I computed degree of spin polarisation near the Fermi level, net spin moment per atom and density of states near the Fermi level for 14 crystals that contain cobalt with PBE, using FLEUR. The results are in the table.

```
crystal,structure,degree of spin polarisation (%),net moment per atom (μB),DOS within 0.2 eV of the Fermi level (states/eV per atom)
Al3CoNi2,Cmmm,3.97,0.056,0.581
Al5Co3Ru2,P-6m2,13.35,0.216,0.842
CoCu4Ag,Cm,62.18,0.250,0.819
CoMoGe,P-62m,17.57,0.398,0.990
CoCuAg2,R3m,57.88,0.425,0.709
Co2Cu2Ag,R3m,66.05,0.676,0.915
Co3AgW2,R-3m,29.90,0.738,1.590
CoCu,NiAs type,65.63,0.793,0.983
CoAg,WC type,69.87,0.900,0.989
Co3NiCu2,Cm,66.47,0.926,0.999
Co3Cu2,P3m1,58.68,0.961,0.816
CoPd,P3m1,60.76,1.063,0.956
CoPd,WC type,74.05,1.130,1.062
Co7Cu,P4/mmm,72.54,1.430,1.107
```

A higher degree of spin polarisation near the Fermi level tends to go with a larger net spin moment per atom, though not in every case. One exception: CoCu4Ag has a higher degree of spin polarisation near the Fermi level than Co3AgW2, 62.18 % against 29.90 %, but its net spin moment per atom is smaller, 0.250 μB against 0.738 μB. The net spin moment per atom is largest for Co7Cu, with 1.430 μB, and smallest for Al3CoNi2, with 0.056 μB.